**A table of formation energy and maximum atomic spin moment for crystals that contain magnesium**

Here we look at 14 crystals that contain magnesium. Their formation energy and maximum atomic spin moment, as listed below, are results of calculations with PBEsol, performed in VASP. The column of mean atomic masses requires no calculation of this kind, since it is determined by the formula alone.

| crystal | structure | mean atomic mass (u) | formation energy (eV/atom) | max. spin moment of an atom (μB) |
|---|---|---|---|---|
| MgCr4CdSe8 | F-43m | 70 | -0.59 | 2.955 |
| GdMg2 | cubic Laves | 69 | -0.08 | 6.847 |
| Eu2MgO3 | Immm | 63 | -2.74 | 6.590 |
| TmMg3 | Cu3Au type | 60 | -0.02 | 1.289 |
| MgMn2Ni4Si | R-3m | 50 | -0.24 | 3.291 |
| Sr2MgOsO6 | Fm-3m | 49 | -2.32 | 1.104 |
| Mg4Cr4P4Br3Cl | Imm2 | 44 | -0.30 | 3.562 |
| Mg2TaMoO6 | R3 | 42 | -2.50 | 2.272 |
| Mg4CoNi | C222 | 36 | -0.02 | 0.749 |
| Mg2ZnCoO4 | P4mm | 30 | -1.89 | 2.502 |
| MgCoO2 | Pmn2_1 | 29 | -1.62 | 2.508 |
| MgNiO2 | R-3m | 29 | -1.72 | 1.511 |
| LiMg14Ti | Amm2 | 25 | 0.05 | 0.625 |
| Mg6CuO7 | R-3m | 23 | -2.46 | 0.609 |

Of the crystals in the table, GdMg2 has the largest maximum atomic spin moment, 6.847 μB, and Mg6CuO7 has the smallest, 0.609 μB. There is a general tendency for the mean atomic mass to be higher where the maximum atomic spin moment is larger. The trend does not hold for MgCoO2 and Sr2MgOsO6. Although the maximum atomic spin moment of MgCoO2 is larger (2.508 μB compared with 1.104 μB), its mean atomic mass of 29 u is lower than the 49 u of Sr2MgOsO6.